# Crystals of space group C2/m, calculated minimum direct gaps

Calculations with PBE in GPAW were performed for 15 crystals of space group C2/m, and the resulting minimum direct gaps are collected in the table below. Relaxation of the crystal structures had been carried out with r2SCAN in advance. It should be noted that the mean atomic mass is taken from the formula rather than from the calculations.

| crystal | mean atomic mass (u) | minimum direct gap (eV) |
|---|---|---|
| SiSn3O8 | 42.7 | 1.45 |
| NaAu3S2 | 113.0 | 1.19 |
| MgH4Cl2O2 | 14.6 | 5.48 |
| TaPb2BiO6 | 90.0 | 2.15 |
| Sr2ZrHfO6 | 54.1 | 3.90 |
| Ge3SnTe4 | 105.9 | 0.32 |
| Y2Si2O7 | 31.5 | 4.96 |
| CdPb3Se4 | 131.2 | 0.82 |
| ZrSi2GeO8 | 29.0 | 3.03 |
| LaTaPb2O6 | 83.0 | 2.01 |
| LiAsSe2 | 60.0 | 0.41 |
| ScAlIn2N4 | 44.7 | 1.86 |
| Sr2HfTiO6 | 49.8 | 2.75 |
| HfSnO4 | 60.2 | 3.01 |
| Sr2HfPbO6 | 65.7 | 2.39 |

Crystals with a larger minimum direct gap mostly have a lower mean atomic mass. This does not hold for HfSnO4 and SiSn3O8. The minimum direct gap of HfSnO4 is larger (3.01 eV against 1.45 eV), but its mean atomic mass is higher (60.2 u against 42.7 u). Of the crystals listed, MgH4Cl2O2 has the largest minimum direct gap, at 5.48 eV, and Ge3SnTe4 the smallest, at 0.32 eV.